# Results for crystals of space group P6_3/mmc: density, volume per atom and formation energy

For 12 crystals of space group P6_3/mmc, the density, volume per atom and formation energy were calculated with SevenNet-0 using SevenNet. The results are collected in the following table. The column for mean atomic mass is computed from the formula of each crystal and is independent of the method used.

```
crystal     density (g/cm³)  volume per atom (Å³)  formation energy (eV/atom)  mean atomic mass (u)
YMg2                    2.9                 25.99                       -0.09                    46
Sc3Al                   3.1                 21.89                       -0.30                    40
KSmO2                   4.5                 20.33                       -2.47                    55
AlCuO2                  5.0                 10.23                       -2.11                    31
Ba3SrNb2O9              5.3                 17.30                       -2.89                    55
ScZn3                   6.0                 16.81                       -0.31                    60
V2AsC                   6.6                 11.97                       -0.58                    47
CeCuSn                  7.7                 23.30                       -0.48                   107
GaMo2C                  8.4                 13.54                       -0.22                    68
Hf3Al3C5                8.5                 11.99                       -0.65                    61
AuPbO2                  9.5                 19.01                       -0.63                   109
Hf6In5                 10.9                 22.82                       -0.13                   150
```

There is a general tendency for the mean atomic mass to be higher in crystals with a higher density. One departure from the trend concerns AlCuO2 and YMg2. With a density of 5.0 g/cm³, AlCuO2 lies above YMg2 at 2.9 g/cm³, but its mean atomic mass, 31 u, is lower than that of YMg2, 46 u. The atoms of YMg2 occupy more room than those of AlCuO2 (25.99 Å³ against 10.23 Å³ per atom). This accounts for the lower density of YMg2, even though its atoms are heavier. The density ranges from 2.9 g/cm³ for YMg2 to 10.9 g/cm³ for Hf6In5.